This brief records the volume per atom and density of states near the Fermi level calculated for 7 crystals of three elements. All values came from LDA calculations run in SIESTA.

| crystal | volume per atom (Å³) | DOS within 0.2 eV of the Fermi level (states/eV per atom) |
|---|---|---|
| HfNbO4 (P-4m2) | 10.307 | 0.66 |
| TaSi3C4 (P3m1) | 11.184 | 0.37 |
| TiPdSi2 (P2_1/m) | 14.398 | 0.33 |
| Ga2RhRu (Heusler) | 13.147 | 0.27 |
| Ge2Pb3C (P3m1) | 26.813 | 0.23 |
| Ga2GeSe4 (R-3m) | 21.491 | 0.18 |
| Li2AuSb (F-43m) | 16.902 | 0.07 |

Where the density of states near the Fermi level was higher, the volume per atom was usually smaller. Ge2Pb3C (density of states near the Fermi level 0.23 states/eV per atom, volume per atom 26.813 Å³) and Li2AuSb (density of states near the Fermi level 0.07 states/eV per atom, volume per atom 16.902 Å³) did not fit: the crystal with the higher density of states near the Fermi level had the larger volume per atom. The density of states near the Fermi level was highest for HfNbO4, with 0.66 states/eV per atom, and lowest for Li2AuSb, with 0.07 states/eV per atom. The densities here were likely slightly high, since LDA usually underestimates volumes a little.